Using PET-OMAD-S as implemented in UPET, we computed the volume per atom, Grüneisen parameter and Debye temperature of 7 crystals that contain cadmium, and the table shows them side by side. Unlike the other columns, the mean atomic mass comes straight from the formula rather than from the calculations.

| crystal | structure | volume per atom (Å³) | Grüneisen parameter at 300 K | mean atomic mass (u) | elastic Debye temperature (K) |
|---|---|---|---|---|---|
| Ca3CdO4 | Pm-3m | 13.36 | 1.7 | 37.1 | 540 |
| CdSiAs2 | I-42d | 23.74 | 0.8 | 72.6 | 287 |
| Cd3SnS4 | P4/mmm | 20.59 | 2.0 | 73.0 | 280 |
| CdGeAs2 | I-42d | 25.02 | 0.5 | 83.7 | 247 |
| Na2CdPb | F-43m | 24.77 | 1.9 | 91.4 | 150 |
| CdSnAs2 | I-42d | 28.00 | 0.6 | 95.2 | 228 |
| ZnCd2HgSe4 | P-4m2 | 26.76 | 0.4 | 100.8 | 185 |

Sorting the table by Grüneisen parameter reveals a broad trend: crystals with a larger Grüneisen parameter mostly have a smaller volume per atom. One pair that goes against it is Cd3SnS4 and Ca3CdO4. Although Cd3SnS4 has the larger Grüneisen parameter, 2.0 compared with 1.7, its volume per atom of 20.59 Å³ is larger than the 13.36 Å³ of Ca3CdO4. Of all the crystals listed, Cd3SnS4 has the largest Grüneisen parameter (2.0) and ZnCd2HgSe4 the smallest Grüneisen parameter (0.4). No simple trend in Grüneisen parameter appears down the group: CdSiAs2 0.8, CdGeAs2 0.5, CdSnAs2 0.6.